### Calculated formation energies of crystals of space group R3

We look at the formation energies of 13 crystals of space group R3. The numbers are calculated, not measured. The method is SevenNet-0, and the program is SevenNet. The mean atomic mass is not a calculated result. It follows directly from the formula.

```
crystal	mean atomic mass (u)	formation energy (eV/atom)
ScAlGaInSe6	73	-0.791
CdCuSn2O6	51	-1.271
MgZn3Cd2O6	45	-1.497
Li2IrReO6	49	-1.514
GaIn3O6	51	-1.638
CaZn5O6	39	-1.693
Li2NbBiO6	41	-1.827
Li2NbSbO6	32	-2.097
ScGa2InO6	40	-2.189
KLiNb2O6	33	-2.450
NaLiNb2O6	31	-2.462
Mg2TiGeO6	27	-2.523
K2Li2Ta3NbO12	46	-2.616
```

ScAlGaInSe6 has the highest formation energy here, −0.791 eV/atom. K2Li2Ta3NbO12 has the lowest, −2.616 eV/atom. Crystals with a higher mean atomic mass mostly have a higher formation energy as well. This is a tendency, not a strict rule. Compare K2Li2Ta3NbO12 with Li2NbSbO6. The mean atomic mass of K2Li2Ta3NbO12 is higher, 46 u against 32 u. But the formation energy of K2Li2Ta3NbO12 is lower, −2.616 eV/atom against −2.097 eV/atom. Consider the 5 crystals that contain niobium. Their formation energy averages −2.290 eV/atom. For all other crystals, the average is −1.639 eV/atom.